### Values of maximum shift of a host atom and outward shift of the neighbours calculated for point defects in crystals that contain tin

Below are the maximum shift of a host atom and outward shift of the neighbours of 6 point defects in crystals that contain tin, obtained from PW91 calculations in VASP 6.6.1.

```
crystal,crystal structure,defect,max. shift of a host atom (Å),mean outward shift of neighbours (Å)
SiSn7,P3m1,"Sn vacancy (site 6 of 7), cell of 31 atoms",0.5,-0.35
Si2GeSnO8,Cmmm,"Si vacancy, cell of 23 atoms",0.3,0.17
Si4Ge3Sn,Pmm2,"Si vacancy (site 1 of 4), cell of 31 atoms",0.2,-0.16
Sn2Pb3SeS4,Cm,"Pb vacancy (site 3 of 3), cell of 29 atoms",0.2,0.16
GeSn3O8,Immm,"O vacancy (site 1 of 3), cell of 23 atoms",0.2,-0.02
Ni2AuSn,Heusler,"Au vacancy, cell of 31 atoms",0.1,-0.05
```

Knowing the outward shift of the neighbours of a crystal in this set says little about its maximum shift of a host atom. A mean maximum shift of a host atom of 0.3 Å is found for the 3 crystals that contain silicon, compared with 0.2 Å for all others. Among these crystals, the maximum shift of a host atom is largest for the Sn vacancy in SiSn7 (0.5 Å) and smallest for the Au vacancy in Ni2AuSn (0.1 Å).